I calculated the change in volume per atom and distance to the site's neighbours of 12 point defects in crystals that contain silicon with HSE06, using the unnamed code, and the values are collected below.

| crystal | crystal structure | defect | change in volume (%) | mean distance to neighbours (Å) |
|---|---|---|---|---|
| Sc5Si3 | P6_3/mcm | Zr-doped, cell of 48 atoms | -0.02 | 2.842 |
| ThOsSi3 | I4mm | 16.7% Ge | 1.53 | 2.632 |
| WMoSi2Ge2 | Amm2 | Zr-doped, cell of 36 atoms | 1.64 | 2.710 |
| SiO2 | C2/c | Ge-doped, cell of 24 atoms | 2.22 | 1.726 |
| NiSi2 | fluorite | Cr-doped, cell of 48 atoms | -0.14 | 2.318 |
| WSi2 | I4/mmm | Ga-doped, cell of 27 atoms | 1.53 | 2.670 |
| Ni3Si | Cu3Au type | Sb-doped, cell of 32 atoms | 2.52 | 2.539 |
| Ir3Si | I4/mcm | 25% Ge | 1.02 | 2.536 |
| Si3Ge3SnC | Pmm2 | 16.7% Al | 0.68 | 2.163 |
| CoSi2 | fluorite | In-doped, cell of 48 atoms | 3.16 | 2.615 |
| TaSi4C5 | P3m1 | Sb-doped, cell of 40 atoms | 0.38 | 2.126 |
| HfSiC2 | P-4m2 | B-doped, cell of 32 atoms | 0.92 | 2.160 |

In-doped CoSi2 has the largest change in volume per atom in the table (3.16 %), and Cr-doped NiSi2 has the smallest change in volume per atom (-0.14 %). Knowing the change in volume per atom of a crystal here says little about its distance to the site's neighbours.